Calculations with UPET at the PET-OMat-S level have now been completed for 15 crystals of space group I4/mmm, and the table gives their density and mean nearest-neighbour distance. The column of mean atomic masses follows from each formula and needs no calculation.

```
crystal,density (g/cm³),mean nearest-neighbour distance (Å),mean atomic mass (u)
YCo2B2,6.397,2.1752,45.7
Ca3Cu2Cl2O4,3.879,2.2538,34.7
TaCo2Si2,9.235,2.3349,71.0
LaCu2Ge2,7.467,2.6273,82.3
Hf8Cr,12.875,2.8918,164.4
LaB2,4.659,1.9380,53.5
SrRh2Ge2,7.441,2.6431,87.7
Li2PtH2,6.980,1.8152,42.2
CaIr2As2,9.800,2.6380,114.9
CuAg2,9.778,2.7058,93.1
Pb3Te2S,7.673,3.0827,151.5
K2NiO2,2.726,2.1120,33.8
SrPd2Ge2,7.206,2.7205,89.1
Al2Ga,4.018,2.8602,41.2
Sr3Ru2O7,5.947,2.1357,48.1
```

For mean nearest-neighbour distance, the range runs from 1.8152 Å for Li2PtH2 up to 3.0827 Å for Pb3Te2S. Where the mean nearest-neighbour distance is larger, the mean atomic mass is usually higher too. For Al2Ga and TaCo2Si2, things go the other way: Al2Ga leads in mean nearest-neighbour distance with 2.8602 Å against 2.3349 Å, but its mean atomic mass is lower, at 41.2 u compared with 71.0 u. With almost equal mean nearest-neighbour distances, 2.8918 Å for Hf8Cr and 2.8602 Å for Al2Ga, the two still differ in mean atomic mass: 164.4 u against 41.2 u.